The 13 crystals of two elements in the table are listed with their volume per atom and density. These were obtained from calculations with SCAN in VASP. Unlike the other columns, the mean atomic mass is fixed by the chemical formula.

| crystal | structure | volume per atom (Å³) | mean atomic mass (u) | density (g/cm³) |
|---|---|---|---|---|
| ZnS | wurtzite | 19.4 | 49 | 4.17 |
| AlN | wurtzite | 10.3 | 20 | 3.29 |
| BaTe | rock salt | 44.3 | 132 | 4.96 |
| CsMg3 | Pmm2 | 37.7 | 51 | 2.27 |
| AlN | P6_3/mmc | 9.7 | 20 | 3.53 |
| SnO | Pmn2_1 | 19.9 | 67 | 5.61 |
| TiAu | WC type | 17.6 | 122 | 11.52 |
| TiTe | zinc blende | 30.0 | 88 | 4.86 |
| TlB | zinc blende | 19.7 | 108 | 9.07 |
| BeS | zinc blende | 14.4 | 21 | 2.37 |
| MgO | WC type | 9.5 | 20 | 3.52 |
| HfO2 | fluorite | 10.6 | 70 | 10.97 |
| CoO | WC type | 9.2 | 37 | 6.74 |

- A higher mean atomic mass generally goes with a larger volume per atom.
- An exception: TiAu, with a higher mean atomic mass than CsMg3 (122 u against 51 u), has a volume per atom of 17.6 Å³, which is smaller than the 37.7 Å³ of CsMg3.
- The volume per atom ranges from 9.2 Å³ for CoO to 44.3 Å³ for BaTe.
- Averaged over the 4 crystals that contain oxygen, the volume per atom is 12.3 Å³. Averaged over the others, it is 22.6 Å³.